### Films with (101) faces: calculated surface energy and mean nearest-neighbour distance

We computed the surface energy and mean nearest-neighbour distance of 9 films with (101) faces with SevenNet-l3i5 in SevenNet 0.13.0. The values are listed below.

| crystal | crystal structure | film | surface energy (J/m²) | mean nearest-neighbour distance (Å) |
|---|---|---|---|---|
| NaBi(101) | P4/mmm | 14.1 Å | 0.2 | 3.311 |
| InTe(101) | I4/mcm | 8.3 Å | 0.3 | 2.923 |
| Na4SeS(101) | P4/mmm | 11.5 Å | 0.2 | 2.879 |
| RhPb2(101) | I4/mcm | 4.5 Å | 0.5 | 2.768 |
| Zr2Si(101) | I4/mcm | 8.2 Å | 1.7 | 2.702 |
| BaFe2P2(101) | I4/mmm | 10.8 Å | 1.0 | 2.402 |
| PtS(101) | P4_2/mmc | 18.1 Å | 0.6 | 2.315 |
| Ti2N(101) | rutile | 10.2 Å | 1.7 | 2.045 |
| CuO(101) | P4_2/mmc | 7.6 Å | 0.6 | 1.874 |

The mean nearest-neighbour distance is largest for NaBi(101) (3.311 Å) and smallest for CuO(101) (1.874 Å). In most cases, a higher surface energy goes together with a smaller mean nearest-neighbour distance. Zr2Si(101) is an exception to this trend: its surface energy is higher than that of CuO(101) (1.7 J/m² against 0.6 J/m²), yet its mean nearest-neighbour distance is larger (2.702 Å against 1.874 Å).